This file covers 6 crystals that contain lithium. Their Poisson's ratio, formation energy and heat capacity at 300 K are results of calculations with PBEsol in VASP 6.6.1, not measured values.

<table>
<tr><th>crystal</th><th>Poisson's ratio</th><th>formation energy (eV/atom)</th><th>isobaric heat capacity at 300 K (J/(K·mol of atoms))</th></tr>
<tr><td>LiTiO2 (I4_1/amd)</td><td>0.21</td><td>-2.771</td><td>19.04</td></tr>
<tr><td>NaLi3S2 (Pn-3m)</td><td>0.27</td><td>-1.215</td><td>22.73</td></tr>
<tr><td>LiBeSb (P4/nmm)</td><td>0.27</td><td>-0.219</td><td>22.53</td></tr>
<tr><td>LiOsO3 (R3c)</td><td>0.28</td><td>-1.407</td><td>19.38</td></tr>
<tr><td>LiIn2Rh (Heusler)</td><td>0.32</td><td>-0.442</td><td>24.07</td></tr>
<tr><td>LiTlSe2 (I-42d)</td><td>0.34</td><td>-0.589</td><td>23.29</td></tr>
</table>

The formation energy ranges from -2.771 eV/atom for LiTiO2 to -0.219 eV/atom for LiBeSb. Crystals with a higher heat capacity at 300 K tend to have a higher formation energy as well, although the relation is not strict. The tendency does not hold for LiTlSe2 and LiBeSb. Although the heat capacity at 300 K of LiTlSe2 is higher (23.29 J/(K·mol of atoms) compared with 22.53 J/(K·mol of atoms)), its formation energy, -0.589 eV/atom, is lower than that of LiBeSb, -0.219 eV/atom.